Net spin moment per atom, density, degree of spin polarisation near the Fermi level and mean nearest-neighbour distance in crystals of three elements

Calculated with PBE in VASP: net spin moment per atom, density, degree of spin polarisation near the Fermi level and mean nearest-neighbour distance of 10 crystals of three elements.

| crystal | net moment per atom (μB) | density (g/cm³) | degree of spin polarisation (%) | mean nearest-neighbour distance (Å) |
|---|---|---|---|---|
| Al2CoCu2 (R3m) | 0.186 | 6.059 | 38.30 | 2.5104 |
| CoBC (P-6m2) | 0.552 | 5.838 | 86.93 | 1.8497 |
| BiFeO3 (cubic perovskite) | 0.582 | 9.047 | 59.58 | 2.0887 |
| CrTeC (Pmn2_1) | 0.726 | 6.883 | 65.22 | 2.0884 |
| Co3Ni4Cu (P4mm) | 0.920 | 8.954 | 72.67 | 2.4706 |
| FeAuSe2 (R3m) | 0.942 | 7.102 | 43.71 | 2.4240 |
| MnZnNi2 (Pmmm) | 1.086 | 8.092 | 3.12 | 2.5202 |
| MnCuPd2 (Pmmm) | 1.105 | 9.590 | 14.68 | 2.6603 |
| Co3Ni2Pd (P3m1) | 1.131 | 9.408 | 70.69 | 2.4776 |
| SmAl2Pd2 (I4/mmm) | 1.201 | 6.988 | 67.15 | 2.6829 |

Of all entries, SmAl2Pd2 shows the largest net spin moment per atom (1.201 μB) and Al2CoCu2 the smallest (0.186 μB). Sorting by mean nearest-neighbour distance brings out a trend. A larger mean nearest-neighbour distance generally means a larger net spin moment per atom. Against the trend, Al2CoCu2 has a larger mean nearest-neighbour distance than CrTeC, 2.5104 Å against 2.0884 Å, and a net spin moment per atom that is smaller, 0.186 μB against 0.726 μB. The mean nearest-neighbour distance of Al2CoCu2 (2.5104 Å) hardly differs from that of Co3Ni2Pd (2.4776 Å). Their net spin moment per atom, at 0.186 μB and 1.131 μB, differs a good deal.